# Films with (110) faces: ionisation energy and minimum direct gap

This page collects the calculated ionisation energy and minimum direct gap of 8 films with (110) faces, obtained with HSE06 in VASP 6.6.1. The geometries used here were relaxed with PBEsol beforehand.

| crystal | crystal structure | film | ionisation energy (eV) | minimum direct gap (eV) |
|---|---|---|---|---|
| La2YCu3O6(110) | C2/m | 10.8 Å | 4.91 | 3.670 |
| YbH2(110) | Pnma | 4.4 Å | 5.09 | 3.830 |
| ZnTe(110) | zinc blende | 12.9 Å | 5.65 | 2.629 |
| MgO(110) | rock salt | 22.3 Å | 5.73 | 3.551 |
| InN(110) | zinc blende | 14.1 Å | 5.82 | 0.956 |
| BP(110) | zinc blende | 11.2 Å | 6.02 | 1.971 |
| NaBr(110) | rock salt | 8.4 Å | 6.90 | 4.878 |
| LiAlH4(110) | P-43m | 5.7 Å | 7.89 | 6.037 |

There is no clear link between minimum direct gap and ionisation energy here. Of all entries, LiAlH4(110) has the largest minimum direct gap (6.037 eV) and InN(110) the smallest minimum direct gap (0.956 eV).